# Mean nearest-neighbour distance, shear modulus and transverse speed of sound of crystals of four elements

The calculations cover 10 crystals of four elements. They were run with MACE-MPA-0 in MACE 0.3.16. The table collects the resulting mean nearest-neighbour distance, shear modulus and transverse speed of sound.

| crystal | structure | mean nearest-neighbour distance (Å) | shear modulus (GPa) | transverse speed of sound (km/s) |
|---|---|---|---|---|
| TaW2Si5Ge | Cm | 2.63 | 160.29 | 4.005 |
| NiCuAgSn | P2_1/m | 2.61 | 26.90 | 1.697 |
| Co2Ni4PdPt | Pmmm | 2.58 | 97.65 | 2.967 |
| NaGa2AgSe4 | I-4 | 2.53 | 11.20 | 1.567 |
| Ni2Pd4GeSn2 | Pm | 2.50 | 27.44 | 1.667 |
| LaLu2YO6 | Pmn2_1 | 2.22 | 69.82 | 2.969 |
| HfNiBi2O6 | R3 | 2.12 | 48.98 | 2.312 |
| KGdCo2O6 | P4/mmm | 2.05 | 64.80 | 3.250 |
| Y2AlInO6 | R3 | 2.04 | 66.81 | 3.510 |
| Sc2AlRuO6 | R-3 | 1.96 | 65.65 | 3.677 |

The transverse speed of sound is highest for TaW2Si5Ge (4.005 km/s). It is lowest for NaGa2AgSe4 (1.567 km/s). The transverse speed of sound and the shear modulus tend to go together. A higher transverse speed of sound mostly comes with a higher shear modulus. An exception appears with Sc2AlRuO6 and Co2Ni4PdPt. Of the two, Sc2AlRuO6 has the higher transverse speed of sound: 3.677 km/s versus 2.967 km/s. Its shear modulus, however, is lower: 65.65 GPa versus 97.65 GPa.